Cadmium vacancies in crystals that contain sulfur: maximum shift of a host atom, outward shift of the neighbours and defect formation energy

The maximum shift of a host atom, outward shift of the neighbours and defect formation energy listed here for 9 cadmium vacancies in crystals that contain sulfur are calculated values. We obtained them with PBE in Quantum ESPRESSO.

```
crystal     crystal structure                                               defect  max. shift of a host atom (Å)  mean outward shift of neighbours (Å)  defect formation energy (eV)
Cd6Se5S                    Cm           Cd vacancy (site 5 of 6), cell of 23 atoms                          0.103                                 -0.08                         3.386
ZnCd3S4                 P-43m                         Cd vacancy, cell of 31 atoms                          0.112                                 -0.08                         3.908
Cd2SeS                  P-4m2                         Cd vacancy, cell of 31 atoms                          0.214                                 -0.12                         3.605
Cd4Te2SeS                P3m1          Cd vacancy (next to 4 Te), cell of 31 atoms                          0.292                                 -0.29                         2.118
Cd3TeSeS                 P3m1  Cd vacancy (next to 1 S and 3 Te), cell of 23 atoms                          0.330                                 -0.28                         2.291
Cd2SeSO8                   Pm           Cd vacancy (site 2 of 2), cell of 23 atoms                          0.240                                  0.08                         5.637
CdHgSeS                  P3m1                         Cd vacancy, cell of 35 atoms                          0.215                                 -0.21                         3.181
ZnCd2S3                Cmc2_1           Cd vacancy (site 2 of 2), cell of 23 atoms                          0.132                                 -0.06                         3.870
ZnCd4Te3S2                R3m  Cd vacancy (next to 1 S and 3 Te), cell of 29 atoms                          0.370                                 -0.30                         2.184
```

The outward shift of the neighbours ranges from -0.30 Å for the Cd vacancy in ZnCd4Te3S2 to 0.08 Å for the Cd vacancy in Cd2SeSO8. As a rule, the defect formation energy is higher where the outward shift of the neighbours is larger. This is a tendency, not a strict law.

Compare the Cd vacancy in Cd6Se5S with the Cd vacancy in Cd2SeS. Although the Cd vacancy in Cd6Se5S has the larger outward shift of the neighbours (-0.08 Å, against -0.12 Å), its defect formation energy of 3.386 eV is lower than the 3.605 eV of the Cd vacancy in Cd2SeS. Averaging the outward shift of the neighbours over the 3 crystals that contain tellurium gives -0.29 Å. The same average over the other crystals gives -0.08 Å. Defect energies in this set are for neutral defects, with atoms exchanged with the pure elements.